## Comparing volume per atom, density and density of states near the Fermi level across crystals that contain nitrogen

Below, the table shows the volume per atom, density and density of states near the Fermi level of 8 crystals that contain nitrogen, as we calculate them with PBEsol in VASP.

```
crystal	structure	volume per atom (Å³)	density (g/cm³)	DOS within 0.2 eV of the Fermi level (states/eV per atom)
NbWCN	P-6m2	12.1	10.40	0.454
Zr2HfNb2N5	Immm	11.2	9.17	0.391
Hf4TiN5	R-3m	10.9	12.62	0.324
HfNb2MoN4	P2/m	10.6	10.07	0.267
TaMoCN	R-3m	10.6	11.91	0.411
Ti4AlN5	R-3m	9.1	5.24	0.299
CrRuCN	P-6m2	8.8	8.44	0.619
B4PN3	P3m1	7.1	3.38	0.079
```

Of all the crystals here, NbWCN shows the largest volume per atom, at 12.1 Å³, while B4PN3 shows the smallest volume per atom, at 7.1 Å³. Most crystals follow one pattern here: the higher the density, the larger the volume per atom. The trend breaks for TaMoCN and Zr2HfNb2N5. Although the density of TaMoCN is higher (11.91 g/cm³, compared with 9.17 g/cm³ for Zr2HfNb2N5), the volume per atom of TaMoCN is smaller (10.6 Å³, compared with 11.2 Å³). A crystal's density equals its mean atomic mass over its volume per atom. The factor 1.6605 converts u per Å³ into g/cm³. If we split the table, the 3 crystals that contain niobium reach a mean volume per atom of 11.3 Å³, and the rest reach 9.3 Å³.